### Computed values: surface energy and mean nearest-neighbour distance of films with (001) faces

Each row is one of 16 films with (001) faces. The surface energy and mean nearest-neighbour distance come from calculations with PET-OMat-S. The program was UPET 0.3.1.

```
crystal	crystal structure	film	surface energy (J/m²)	mean nearest-neighbour distance (Å)
ReMo2(001)	Fmmm	6.6 Å	2.87	2.656
TiSi(001)	Pnma	10.0 Å	2.31	2.472
IrO2(001)	rutile	7.9 Å	2.29	1.935
FeCo(001)	Imma	11.9 Å	2.27	2.425
NiCu(001)	P4/nmm	21.1 Å	1.67	2.482
ZrC(001)	rock salt	14.1 Å	1.56	2.312
MgAlPt2(001)	P2_1	5.0 Å	1.17	2.588
ScN(001)	rock salt	18.0 Å	1.16	2.223
TaAl12(001)	Im-3	11.5 Å	1.11	2.739
Ni3Sn4(001)	C2/m	5.1 Å	0.80	2.583
Ni2SiGe(001)	P2_1	4.6 Å	0.65	2.350
NiAsSe(001)	P2_13	8.8 Å	0.45	2.371
Ba2TiO4(001)	I4/mmm	6.7 Å	0.32	2.222
PdTe2(001)	Pa-3	16.7 Å	0.21	2.740
PdSe2(001)	Pa-3	6.2 Å	0.19	2.478
CsAgCl2(001)	Cmcm	5.8 Å	0.10	2.789
```

Sorting by surface energy does not sort by mean nearest-neighbour distance. In this set they seem unrelated.